Calculated electron affinity, ionisation energy and band gap of films with (11-20) faces

Collected here are the electron affinity, ionisation energy and band gap of 12 films with (11-20) faces, as obtained from PBE+D4 calculations in VASP. Relaxed structures were taken from a prior step with PBE.

```
crystal            crystal structure                    film  electron affinity (eV)  ionisation energy (eV)  band gap (eV)
CsMgCl3(11-20)              P6_3/mmc                  14.9 Å                   2.081                    6.77           4.69
Al5As3P2(11-20)                  R3m                   6.0 Å                   5.061                    5.42           0.36
AlBSb2(11-20)                    R3m                   8.1 Å                   4.340                    4.74           0.40
GaInSbAs(11-20)                 P3m1                   6.6 Å                   4.274                    5.02           0.75
In4BiSbP2(11-20)                   –  9 Å, Bi at the surface                   3.803                    4.60           0.80
Al2CuAgO4(11-20)               P-6m2                   5.8 Å                   3.672                    4.79           1.11
Zn2CdHgS4(11-20)                P3m1                  10.0 Å                   4.388                    5.87           1.49
In2TeC(11-20)                    R3m                   4.0 Å                   3.958                    5.00           1.05
CdS(11-20)                  wurtzite                   8.4 Å                   4.282                    6.13           1.85
LiAlS2(11-20)                    R3m                   5.7 Å                   4.052                    6.11           2.06
Zn3Se2S(11-20)                  P3m1                   4.0 Å                   3.382                    5.92           2.54
Sr2AgAuBi2(11-20)              P-6m2                   9.8 Å                   3.559                    3.82           0.26
```

Of all the entries, CsMgCl3(11-20) reaches the highest ionisation energy and Sr2AgAuBi2(11-20) the lowest ionisation energy, at 6.77 eV and 3.82 eV respectively. Where the ionisation energy is higher, the band gap is mostly larger too. An exception to the tendency is found in Al5As3P2(11-20) and In4BiSbP2(11-20), where the ionisation energy is higher for Al5As3P2(11-20) (5.42 eV versus 4.60 eV) while the band gap of Al5As3P2(11-20) is smaller (0.36 eV versus 0.80 eV). Averaged over the 4 crystals that contain sulfur, the ionisation energy is 6.01 eV. For the remaining crystals the mean is 5.02 eV.